Results for crystals of space group P4/mmm: mean nearest-neighbour distance and density

The table lists the mean nearest-neighbour distance and density of 10 crystals of space group P4/mmm, calculated with PET-OMAD-S in UPET. The mean atomic mass requires no calculation beyond the formula itself.

```
crystal     mean atomic mass (u)  mean nearest-neighbour distance (Å)  density (g/cm³)
LuYTl6                       186                                3.286             12.2
ScAlIn2O6                     40                                2.028              5.8
MgRu                          63                                2.697              6.9
Sr2SeS                        72                                3.045              4.2
LuY2ClO4                      57                                2.323              5.8
Al5InN6                       28                                1.997              5.0
Sc2GaAg                       67                                2.904              5.9
CaTi2PbO6                     44                                2.087              6.2
K2ICl                         60                                3.344              2.7
TiNbAl2Ru4                    75                                2.625              8.9
```

The mean nearest-neighbour distance ranges from 1.997 Å for Al5InN6 to 3.344 Å for K2ICl. The mean atomic mass generally follows the mean nearest-neighbour distance: a larger mean nearest-neighbour distance mostly comes with a higher mean atomic mass. K2ICl has a larger mean nearest-neighbour distance than TiNbAl2Ru4 (3.344 Å against 2.625 Å), yet its mean atomic mass is lower: 60 u against 75 u.